Maximum atomic spin moment and density of states near the Fermi level of crystals of space group I4/mmm

Below are maximum atomic spin moment and density of states near the Fermi level of 14 crystals of space group I4/mmm. All values come from PBE calculations in VASP. Before the calculations, each structure was relaxed with PBEsol.

| crystal | max. spin moment of an atom (μB) | DOS within 0.2 eV of the Fermi level (states/eV per atom) |
|---|---|---|
| BaMnPb2 | 3.57 | 0.744 |
| BaCrSb2 | 3.21 | 0.726 |
| Fe4Pt | 2.74 | 1.037 |
| Mn3Ga | 2.65 | 0.824 |
| Hf2Nb2CrN5 | 2.51 | 0.444 |
| Ba2Co2S2OF2 | 2.26 | 0.457 |
| La2CoO4 | 1.91 | 0.340 |
| CoNi2Cu2 | 1.65 | 1.307 |
| Cs2CuF4 | 0.71 | 0.146 |
| Sr2RhS2O2 | 0.61 | 0.711 |
| NiAgRh2 | 0.58 | 1.367 |
| Sr2IrS2O2 | 0.52 | 0.568 |
| Ni2Cu2Ru | 0.51 | 1.312 |
| LaCo2P2 | 0.39 | 0.723 |

The maximum atomic spin moment and the density of states near the Fermi level show no clear relation in this table. With almost equal maximum atomic spin moment, 0.52 μB for Sr2IrS2O2 and 0.51 μB for Ni2Cu2Ru, the two differ clearly in density of states near the Fermi level: 0.568 states/eV per atom against 1.312 states/eV per atom.

The calculations do not establish that these crystals can all be made. Some have never existed outside of paper.